The table below lists the density of states near the Fermi level and Fermi velocity of 8 crystals of space group Pmm2, calculated with PBEsol in Elk. The calculations start from structures that had been relaxed beforehand with PBE. The mean atomic mass is taken from the formula of each crystal, not from the calculations.

\begin{tabular}{lrrr}
\hline
crystal & mean atomic mass (u) & DOS within 0.2 eV of the Fermi level (states/eV per atom) & mean Fermi velocity (×10⁵ m/s) \\
\hline
AgIrW2 & 166.94 & 0.7 & 3.83 \\
GeSn2Pb & 129.31 & 0.2 & 6.17 \\
ZnPbSbP & 106.33 & 0.2 & 4.35 \\
ZrWS2 & 84.80 & 0.5 & 4.64 \\
ZrSbS2 & 69.28 & 0.6 & 3.85 \\
TiVCo2 & 54.17 & 1.2 & 2.34 \\
Nb2CN & 52.96 & 0.6 & 3.62 \\
AlBSbP & 47.63 & 0.3 & 5.86 \\
\hline
\end{tabular}

Where the density of states near the Fermi level is higher, the Fermi velocity is mostly lower. For AlBSbP (density of states near the Fermi level 0.3 states/eV per atom, Fermi velocity 5.86 ×10⁵ m/s) and ZnPbSbP (density of states near the Fermi level 0.2 states/eV per atom, Fermi velocity 4.35 ×10⁵ m/s), the tendency fails: the higher density of states near the Fermi level belongs to AlBSbP, yet its Fermi velocity is higher.